We calculated the volume per atom, Poisson's ratio and Young's modulus of 16 crystals that contain boron with SevenNet-l3i5, using SevenNet, and collect the results here.

| crystal | structure | volume per atom (Å³) | Poisson's ratio | Young's modulus (GPa) |
|---|---|---|---|---|
| ZrVB2 | P4/mmm | 12.657 | 0.23 | 257.16 |
| RbMg2BO3F2 | R32 | 18.074 | 0.24 | 40.60 |
| AlB2As3 | P3m1 | 16.396 | 0.26 | 99.59 |
| B6Sb3AsP2 | P31m | 14.913 | 0.27 | 191.13 |
| B6Sb3As2P | P31m | 15.296 | 0.27 | 174.11 |
| NbV2B6 | R-3m | 8.468 | 0.28 | 384.07 |
| Al6GaBP8 | F-43m | 19.229 | 0.29 | 122.00 |
| Hf2AlB2 | Cmmm | 13.312 | 0.29 | 236.23 |
| TiV3Mn4B4 | Amm2 | 9.719 | 0.30 | 312.42 |
| Cr8BC3 | P422 | 9.124 | 0.30 | 355.47 |
| Fe5B2 | C2/c | 9.615 | 0.31 | 216.04 |
| MnCoB2 | Amm2 | 7.872 | 0.34 | 293.73 |
| Mn2GaB2 | Cmmm | 9.328 | 0.35 | 232.37 |
| Mn5B2 | C2/c | 9.396 | 0.37 | 204.80 |
| InAg2BS4 | I-4 | 20.827 | 0.38 | 44.97 |
| AlCu2B2 | Cmmm | 10.408 | 0.42 | 79.55 |

The volume per atom is largest for InAg2BS4, with 20.827 Å³, and smallest for MnCoB2, with 7.872 Å³. The Young's modulus and the volume per atom tend to move in opposite directions, so a higher Young's modulus usually comes with a smaller volume per atom. One exception is ZrVB2, with a Young's modulus of 257.16 GPa and a volume per atom of 12.657 Å³, compared with Mn5B2, with a Young's modulus of 204.80 GPa and a volume per atom of 9.396 Å³. Its Young's modulus is higher, but its volume per atom is larger. The mean volume per atom is 9.079 Å³ for the 4 crystals that contain manganese and 14.027 Å³ for all others.